**Calculated minimum direct gaps for crystals of three elements**

I ran mTASK calculations in VASP for 14 crystals of three elements, and the table collects their minimum direct gaps. The crystal structures were relaxed with HSE06+D3 before these calculations. The mean atomic mass is not a calculated result. It follows from the formula.

| crystal | structure | mean atomic mass (u) | minimum direct gap (eV) |
|---|---|---|---|
| TeCO | R3m | 51.9 | 4.434 |
| NbBr2O | C2 | 67.2 | 1.715 |
| CuCN | P6mm | 29.9 | 3.095 |
| MgH6C2 | P2_1/c | 6.0 | 7.136 |
| Mo2SeS3 | Pm | 61.2 | 1.918 |
| CSO | R3m | 20.0 | 6.519 |
| Mg2Al2Se5 | P-3m1 | 55.3 | 3.479 |
| SeCO | R3m | 35.7 | 5.743 |
| AuCN | P6mm | 74.3 | 3.269 |
| ZnH6C2 | P2_1/c | 10.6 | 7.023 |
| AgCN | P6mm | 44.6 | 4.455 |
| HgH6C2 | P2_1/c | 25.6 | 6.436 |
| Bi2TeSe2 | R-3m | 140.7 | 1.705 |
| Sb2TeSe2 | R-3m | 105.8 | 1.082 |

On the whole, mean atomic mass falls as minimum direct gap rises in this table, with some exceptions. TeCO does not fit the trend. Compared with CuCN, its minimum direct gap is larger (4.434 eV against 3.095 eV), while its mean atomic mass is higher (51.9 u against 29.9 u).

I also found AuCN and Mo2SeS3 going against it. With 3.269 eV against 1.918 eV, AuCN has a larger minimum direct gap than Mo2SeS3, while its mean atomic mass of 74.3 u is higher than that of Mo2SeS3, which is 61.2 u. The largest minimum direct gap in the table belongs to MgH6C2 (7.136 eV), the smallest to Sb2TeSe2 (1.082 eV).